For 10 crystals that contain nickel, the density, formation energy and mean nearest-neighbour distance were computed with r2SCAN+rVV10, using the unnamed plane-wave code. The results are given in the table. Unlike the other columns, the mean atomic mass follows from the chemical formula and needs no calculation.

| crystal | mean atomic mass (u) | density (g/cm³) | formation energy (eV/atom) | mean nearest-neighbour distance (Å) |
|---|---|---|---|---|
| MgNiO3 (R-3) | 26.20 | 4.72 | -1.80 | 1.88 |
| BaSrNi6O8 (Immm) | 44.07 | 5.42 | -1.47 | 1.95 |
| NiRuSi2 (Pmn2_1) | 53.98 | 7.08 | -0.60 | 2.33 |
| NiSe2 (Pbca) | 72.21 | 7.05 | -0.28 | 2.44 |
| NiSb2 (Pnnm) | 100.74 | 8.02 | -0.21 | 2.53 |
| Nb2Ni (I4/mcm) | 81.50 | 8.76 | -0.17 | 2.56 |
| Ta2Al3Ni (P6_3/mmc) | 83.59 | 9.58 | -0.53 | 2.57 |
| InNiCu2 (P4/mmm) | 75.15 | 9.47 | -0.03 | 2.61 |
| Al8NiAg7 (Pm-3m) | 64.35 | 6.91 | 0.00 | 2.66 |
| In3NiPd (P3m1) | 101.91 | 9.12 | -0.38 | 2.68 |

- Crystals with a larger mean nearest-neighbour distance mostly have a higher formation energy as well, though this is a tendency and not a strict rule.
- The trend does not hold for In3NiPd and Nb2Ni. The mean nearest-neighbour distance is 2.68 Å for In3NiPd and 2.56 Å for Nb2Ni, while the formation energy is -0.38 eV/atom and -0.17 eV/atom respectively, so the formation energy of In3NiPd is lower.
- The formation energy is highest for Al8NiAg7 (0.00 eV/atom) and lowest for MgNiO3 (-1.80 eV/atom).